For 9 point defects in crystals that contain indium, the table gives the distance to the site's neighbours and density of states near the Fermi level as calculated with r2SCAN+SOC in the unnamed code.

\begin{tabular}{lrrrr}
\hline
crystal & crystal structure & defect & mean distance to neighbours (Å) & DOS within 0.4 eV of the Fermi level (states/eV per atom) \\
\hline
Sc3InN & Pm-3m & C-doped, cell of 40 atoms & 2.24 & 0.43 \\
InNi3Sn2 & P6/mmm & Pb-doped, cell of 36 atoms & 2.66 & 0.43 \\
InMo6As & Pm-3 & Ga-doped, cell of 32 atoms & 2.75 & 0.50 \\
In3Pd2 & P-3m1 & 5.56\% Pb & 2.81 & 0.28 \\
In2Pt & antifluorite & Hg-doped, cell of 24 atoms & 2.82 & 0.40 \\
InPt7 & Fm-3m & Hg-doped, cell of 32 atoms & 2.83 & 0.94 \\
ScInPdPt & F-43m & Tl-doped, cell of 32 atoms & 2.88 & 0.46 \\
Ti3In & P6\_3/mmc & Zr-doped, cell of 24 atoms & 2.99 & 1.12 \\
Sc9ZrIn2 & P4/mmm & Y-doped, cell of 24 atoms & 3.26 & 1.30 \\
\hline
\end{tabular}

The largest distance to the site's neighbours belongs to Y-doped Sc9ZrIn2 (3.26 Å), the smallest distance to the site's neighbours to C-doped Sc3InN (2.24 Å). The distance to the site's neighbours and the density of states near the Fermi level tend to rise together. An exception: In3Pd2 with 5.56% Pb, with a larger distance to the site's neighbours than C-doped Sc3InN (2.81 Å against 2.24 Å), has a density of states near the Fermi level of 0.28 states/eV per atom, which is lower than the 0.43 states/eV per atom of C-doped Sc3InN.